## Calculated heat capacity at 300 K and longitudinal speed of sound of crystals that contain indium

Calculated heat capacity at 300 K and longitudinal speed of sound are tabulated for 17 crystals that contain indium. Calculations were done with PBEsol in VASP 6.6.1.

| crystal | isobaric heat capacity at 300 K (J/(K·mol of atoms)) | longitudinal speed of sound (km/s) |
|---|---|---|
| InAg2Au (P-3m1) | 26.11 | 3.3 |
| InTlTe2 (I4/mcm) | 25.60 | 2.5 |
| In2Se3 (R-3c) | 24.43 | 3.8 |
| In4SbAs3 (P3m1) | 23.96 | 3.8 |
| AlIn4Sb5 (I-4m2) | 23.96 | 3.7 |
| AlInHgSe4 (I-4) | 23.62 | 3.1 |
| In4As3P (P-43m) | 23.58 | 4.2 |
| In3As2P (I-4m2) | 23.49 | 4.2 |
| InAgS2 (I-42d) | 23.14 | 4.1 |
| In2CdS4 (I-4) | 23.01 | 3.4 |
| InNi3N (Pm-3m) | 22.55 | 5.8 |
| Sc6InSnB2 (Fm-3m) | 22.48 | 6.3 |
| Al2InAs2P (I-4m2) | 22.33 | 5.4 |
| NaInO2 (R-3m) | 21.38 | 5.6 |
| Sc3InN4 (Pm-3m) | 19.92 | 8.4 |
| InHO2 (Pmn2_1) | 15.50 | 6.0 |
| InBN2 (I-42d) | 15.07 | 7.7 |

The highest longitudinal speed of sound is found for Sc3InN4 (8.4 km/s), the lowest for InTlTe2 (2.5 km/s). Where the longitudinal speed of sound is higher, the heat capacity at 300 K is usually lower. Compare In2Se3 (longitudinal speed of sound 3.8 km/s, heat capacity at 300 K 24.43 J/(K·mol of atoms)) with AlInHgSe4 (longitudinal speed of sound 3.1 km/s, heat capacity at 300 K 23.62 J/(K·mol of atoms)). In2Se3 has the higher longitudinal speed of sound, yet the higher heat capacity at 300 K. Averaged over the 3 crystals that contain nitrogen, the longitudinal speed of sound is 7.3 km/s. Over the remaining crystals it is 4.2 km/s. Calculations like these leave open whether all of the crystals can be made. Some of them are only known on paper.